# Calculated values of change in volume per atom and distance to the site's neighbours for point defects in crystals that contain carbon

In the table that follows, 9 point defects in crystals that contain carbon are listed together with their change in volume per atom and distance to the site's neighbours. These values were not measured but calculated, with SevenNet-l3i5 in SevenNet 0.13.0.

\begin{tabular}{lrrrr}
\hline
crystal & crystal structure & defect & change in volume (\%) & mean distance to neighbours (Å) \\
\hline
NaCNO & R3m & P-doped, cell of 32 atoms & 4.05 & 1.5917 \\
ZrHf2CN & R3m & O-doped, cell of 35 atoms & -0.30 & 2.3260 \\
Zr2InC & P6\_3/mmc & B-doped, cell of 32 atoms & 0.75 & 2.3705 \\
B4C & R-3m & 8.33\% Si & 5.81 & 1.9245 \\
Si6SnC7 & R3m & 16.7\% Ga & 3.24 & 2.0301 \\
ThB2C & R-3m & O-doped, cell of 24 atoms & 1.09 & 1.4295 \\
TaW2CN2 & Cm & 25\% P & 7.18 & 2.3606 \\
GeC & R3m & Al-doped, cell of 30 atoms & -0.33 & 2.0424 \\
Ti2Mo2SiC3 & P6\_3/mmc & 25\% Hf & 2.73 & 2.2772 \\
\hline
\end{tabular}

The change in volume per atom ranged from -0.33 % for Al-doped GeC to 7.18 % for TaW2CN2 with 25% P. Between the change in volume per atom and the distance to the site's neighbours, no clear relation could be made out for these crystals.